# Calculated mean nearest-neighbour distance and density, crystals that contain gallium

For 11 crystals that contain gallium, the mean nearest-neighbour distance and density were calculated with PBE using CP2K 2026.2. The results are tabulated below.

| crystal | structure | mean nearest-neighbour distance (Å) | density (g/cm³) |
|---|---|---|---|
| Ga4SiO8 | C2/m | 1.8468 | 5.06 |
| AlGa3AsN3 | Cm | 2.0371 | 5.19 |
| LaYGa2O6 | R32 | 2.0661 | 6.47 |
| Ga2BAs3 | I-4m2 | 2.3278 | 5.11 |
| AlGa5SbP5 | Cm | 2.4078 | 4.02 |
| Ga4SbAs3 | P3m1 | 2.5248 | 5.08 |
| Al2GaIn4As7 | C2 | 2.5545 | 4.86 |
| AlGaIn2SbAs3 | R3m | 2.5696 | 4.89 |
| GaAs | NiAs type | 2.7145 | 6.01 |
| K3GaSe3 | P2_1/c | 2.8219 | 3.03 |
| LaGaBi2Br3 | P4/mmm | 3.0214 | 5.82 |

No clear relation between the mean nearest-neighbour distance and the density was seen in this table. The highest density in the table was found for LaYGa2O6, at 6.47 g/cm³. The lowest density was that of K3GaSe3, at 3.03 g/cm³.